**Minimum direct gaps of crystals that contain strontium: calculated values**

The table lists the minimum direct gaps of 16 crystals that contain strontium, calculated with G0W0@PBE in VASP 6.6.1. The calculations were carried out on structures relaxed with PBEsol. The column for mean atomic mass followed from the composition alone and did not depend on the calculations.

<table>
<tr><th>crystal</th><th>structure</th><th>mean atomic mass (u)</th><th>minimum direct gap (eV)</th></tr>
<tr><td>NaSrIn3P4</td><td>P-43m</td><td>64.33</td><td>0.7</td></tr>
<tr><td>SrCaAsI</td><td>Pmm2</td><td>82.38</td><td>2.0</td></tr>
<tr><td>Sr4Te3S</td><td>Pm-3m</td><td>95.67</td><td>2.8</td></tr>
<tr><td>Sr3SbCl3</td><td>Pm-3m</td><td>70.14</td><td>2.9</td></tr>
<tr><td>Sr3CaSe4</td><td>Pm-3m</td><td>77.35</td><td>3.4</td></tr>
<tr><td>BaSrHfPbO6</td><td>F-43m</td><td>70.66</td><td>3.5</td></tr>
<tr><td>SrMgSe2</td><td>R-3m</td><td>67.47</td><td>3.6</td></tr>
<tr><td>BaSrTi2O6</td><td>P4mm</td><td>41.67</td><td>3.7</td></tr>
<tr><td>SrLi2SnS4</td><td>I-42m</td><td>43.56</td><td>4.0</td></tr>
<tr><td>BaSrHfTiO6</td><td>Pmmm</td><td>54.73</td><td>4.1</td></tr>
<tr><td>SrMgS2</td><td>R-3m</td><td>44.01</td><td>4.5</td></tr>
<tr><td>Sr2SnO4</td><td>I4/mmm</td><td>51.14</td><td>5.0</td></tr>
<tr><td>SrZrAl2O6</td><td>R32</td><td>32.88</td><td>5.3</td></tr>
<tr><td>Sr2HfO4</td><td>I4/mmm</td><td>59.68</td><td>5.6</td></tr>
<tr><td>SrCaF4</td><td>P4/nmm</td><td>33.95</td><td>10.4</td></tr>
<tr><td>SrCa3F8</td><td>Pm-3m</td><td>29.99</td><td>10.5</td></tr>
</table>

Of the crystals listed, SrCa3F8 had the largest minimum direct gap (10.5 eV) and NaSrIn3P4 the smallest (0.7 eV). Across the table, the minimum direct gap mostly decreased where the mean atomic mass increased. The comparison of Sr2HfO4 with BaSrTi2O6 ran counter to this: a mean atomic mass of 59.68 u against 41.67 u came with a minimum direct gap of 5.6 eV against 3.7 eV, so the minimum direct gap of Sr2HfO4 was larger. Grouping the crystals showed a mean minimum direct gap of 6.6 eV for the 4 that contain calcium, against 3.8 eV for all others.